The table lists volume per atom and formation energy for 17 crystals of three elements, calculated with PBEsol in VASP.

```
crystal	structure	volume per atom (Å³)	formation energy (eV/atom)
CoNi2Ag3	Cm	13.778	0.395
CoCu2Sn	P4mm	13.441	0.131
Co4Ni2Ru	Cm	10.836	0.085
Ga8AgAu	C222	18.175	-0.038
B5As2N3	R3m	8.791	-0.142
SbPS4	I-4	22.983	-0.147
Ga7InP8	P3m1	20.698	-0.356
TiTaAl6	P4/mmm	15.588	-0.368
FeNiB2	P2/c	7.745	-0.392
Cd3SeS2	P2/m	20.633	-0.502
Co2Pt3Si10	I4/mmm	14.461	-0.543
Pt6Si2Ge	Cmcm	15.675	-0.634
Pt4Si3Ge	P2_1	15.215	-0.676
NbVB4	Immm	8.458	-0.761
Nb3CN2	P-6m2	10.829	-1.026
Zn3SnO4	P3m1	13.227	-1.325
VTlO3	Pbcm	16.264	-1.963
```

The volume per atom ranges from 7.745 Å³ for FeNiB2 to 22.983 Å³ for SbPS4. Across these entries the formation energy and the volume per atom vary without a clear pattern between them. Averaged over the 3 crystals that contain boron, the volume per atom is 8.331 Å³, against 15.843 Å³ for the remaining ones.